Calculated mean nearest-neighbour distance and band gap of crystals of space group R-3m

Using optB88-vdW as implemented in SIESTA, we computed the mean nearest-neighbour distance and band gap of 15 crystals of space group R-3m. The table below summarizes these values. The mean atomic mass in the table is not a calculated result, but follows directly from the chemical formula.

| crystal | mean nearest-neighbour distance (Å) | mean atomic mass (u) | band gap (eV) |
|---|---|---|---|
| Sr2NCl | 2.7431 | 56 | 2.041 |
| SnS2 | 2.6382 | 61 | 0.879 |
| MnBi2S4 | 2.7112 | 86 | 0.861 |
| MnBi2Te4 | 3.0291 | 140 | 0.658 |
| Cu3AgO2 | 1.9125 | 55 | 0.647 |
| LaSiO | 2.4322 | 61 | 0.626 |
| MnBi2Se4 | 2.8332 | 113 | 0.610 |
| ScSiO | 2.2110 | 30 | 0.218 |
| Cd2SeS | 2.7816 | 84 | 0.000 |
| CoNi | 2.4746 | 59 | 0.000 |
| TaS2 | 2.4838 | 82 | 0.000 |
| In3Ge2 | 3.1879 | 98 | 0.000 |
| AlCu2Ag | 2.5587 | 65 | 0.000 |
| Hf3TiN4 | 2.2358 | 80 | 0.000 |
| Ti2Mo3 | 2.6896 | 77 | 0.000 |

The values of the mean nearest-neighbour distance span from 1.9125 Å, found for Cu3AgO2, to 3.1879 Å, found for In3Ge2. The mean atomic mass and the mean nearest-neighbour distance largely move together, so a higher mean atomic mass mostly comes with a larger mean nearest-neighbour distance. Compare Hf3TiN4 with Sr2NCl. The mean atomic mass is higher for Hf3TiN4 (80 u against 56 u), but the mean nearest-neighbour distance of Hf3TiN4 is smaller (2.2358 Å against 2.7431 Å).